Computed band gaps of selected crystals that contain chlorine

The table lists the band gaps of 19 crystals that contain chlorine, as calculated at the PBE level with FLEUR. The geometries used were obtained from a preceding relaxation with PBE+D3(BJ). The column for the mean atomic mass is given by the formula and does not depend on the calculations.

| crystal | structure | mean atomic mass (u) | band gap (eV) |
|---|---|---|---|
| MgCl2 | CdI2 type | 32 | 5.570 |
| BeBrCl | Ima2 | 41 | 5.778 |
| LiInNCl | R3m | 43 | 1.082 |
| CuCl2 | C2/m | 45 | 0.000 |
| CaMgCd2Cl8 | P2/m | 48 | 3.817 |
| InCuCl2F2 | P4mm | 48 | 0.000 |
| CdCl2 | P-4m2 | 61 | 2.938 |
| CdCl2 | fluorite | 61 | 1.556 |
| AgSbCl4 | P-1 | 62 | 0.000 |
| InAgNCl | R3m | 68 | 0.000 |
| WMoP2Cl2 | P-6m2 | 69 | 0.000 |
| CuBiCl4 | C2/m | 69 | 0.668 |
| BaCl2 | Pnma | 69 | 5.047 |
| BaCl2 | fluorite | 69 | 5.635 |
| BaCl2 | CdI2 type | 69 | 5.032 |
| BaCl2 | P-62m | 69 | 4.577 |
| NaAuICl | Pmm2 | 96 | 0.835 |
| CuAuICl | Pmm2 | 106 | 0.190 |
| AgAuICl | Pmm2 | 117 | 0.171 |

For the crystals listed, the mean atomic mass does not follow the band gap in any evident way.